For 8 point defects in crystals that contain aluminium, the change in volume per atom, distance to the site's neighbours and density of states near the Fermi level were calculated with rSCAN using VASP. The results are given below.

```
crystal,crystal structure,defect,change in volume (%),mean distance to neighbours (Å),DOS within 0.4 eV of the Fermi level (states/eV per atom)
Zr2AlAsTe2,P-4m2,"Ga-doped, cell of 24 atoms",0.17,2.781,0.20
HfAl3,I4/mmm,12.5% Zr,0.27,2.892,0.25
LiAl2Pd,Heusler,"Ag-doped, cell of 32 atoms",1.13,2.671,0.20
AlBSb2,R3m,"Pb-doped, cell of 28 atoms",2.15,2.828,0.16
Al3CuPt,P-3m1,"Pb-doped, cell of 30 atoms",2.58,2.903,0.21
Al2NiRu,P4mm,16.7% Sn,4.50,2.817,0.39
AlFe3,Cu3Au type,16.7% Pd,4.79,2.614,0.53
Ti2AlCu,Cmmm,25% Zr,5.42,2.824,0.86
```

Ti2AlCu with 25% Zr shows the highest density of states near the Fermi level, 0.86 states/eV per atom, while Pb-doped AlBSb2 shows the lowest density of states near the Fermi level, 0.16 states/eV per atom. The change in volume per atom is mostly larger where the density of states near the Fermi level is higher, though not in every case. HfAl3 with 12.5% Zr and Pb-doped AlBSb2 run against this tendency: HfAl3 with 12.5% Zr has the higher density of states near the Fermi level (0.25 states/eV per atom against 0.16 states/eV per atom), yet its change in volume per atom is smaller (0.27 % against 2.15 %).